### Crystals that contain copper and their computed density, elastic constant C12, mean nearest-neighbour distance and minimum optical phonon frequency

For 12 crystals that contain copper I ran PBE calculations in VASP. The table shows the resulting density, elastic constant C12, mean nearest-neighbour distance and minimum optical phonon frequency.

```
crystal       structure  density (g/cm³)  C12 (GPa)  mean nearest-neighbour distance (Å)  min. optical phonon at Γ (cm⁻¹)
Li3Cu        Cu3Au type            2.296       22.9                               2.7837                           188.86
AlInCu2S4         P-3m1            3.895       34.3                               2.2427                            17.75
AlInCu     half-Heusler            6.022       53.8                               2.6395                           167.22
CuSn             P4/mmm            7.913       59.9                               2.9302                            68.32
Al2Cu      antifluorite            4.029       67.0                               2.5054                           254.62
GaCuO2         P6_3/mmc            5.999       79.0                               1.9098                            50.74
NiCu2O3        P4_2/mmc            5.971       81.4                               1.9282                            28.49
AlNiCu             P3m1            6.571       94.8                               2.4900                           104.84
AlCoCu     half-Heusler            5.848       96.5                               2.3976                           198.76
Cu3Au        Cu3Au type           11.904      122.3                               2.6738                           113.63
Ta2Cu            P4/mmm           13.005      133.1                               2.6038                            51.31
Al2CuRh         Heusler            6.770      144.0                               2.5991                           129.06
```

Al2CuRh has the highest elastic constant C12 in the table at 144.0 GPa, and Li3Cu has the lowest elastic constant C12 at 22.9 GPa. In general, the elastic constant C12 and the density go up together here. Where the elastic constant C12 is higher, the density tends to be higher too. It doesn't hold for every pair. For AlCoCu I get an elastic constant C12 of 96.5 GPa and a density of 5.848 g/cm³, for CuSn an elastic constant C12 of 59.9 GPa and a density of 7.913 g/cm³, so AlCoCu has the higher elastic constant C12 but its density is lower. I would expect the measured densities to be slightly higher, since PBE usually gives slightly larger volumes.